We calculated the minimum direct gaps of 9 crystals that contain indium. The method was HSE06, and the program was the unnamed code. The structures used here come from an earlier relaxation with PBE. Unlike the other columns, the mean atomic mass follows directly from the formula.

```
crystal     structure  minimum direct gap (eV)  mean atomic mass (u)
InAlSb2         P-4m2                    0.953                    96
InAs      zinc blende                    0.158                    95
V2In4O7         P-3m1                    1.304                    52
AlInP2            R3m                    2.007                    51
GaInO3       P6_3/mmc                    3.157                    47
InGaZnO4          R3m                    2.788                    45
InHO             Fddd                    3.423                    44
ScInO3       P6_3/mmc                    3.729                    42
Sc4InN5          R-3m                    2.586                    36
```

Crystals with a higher mean atomic mass mostly have a smaller minimum direct gap. There are exceptions. Among the departures from this tendency is GaInO3. Its mean atomic mass of 47 u exceeds the 36 u of Sc4InN5, whereas its minimum direct gap (3.157 eV) is larger than the 2.586 eV found for Sc4InN5.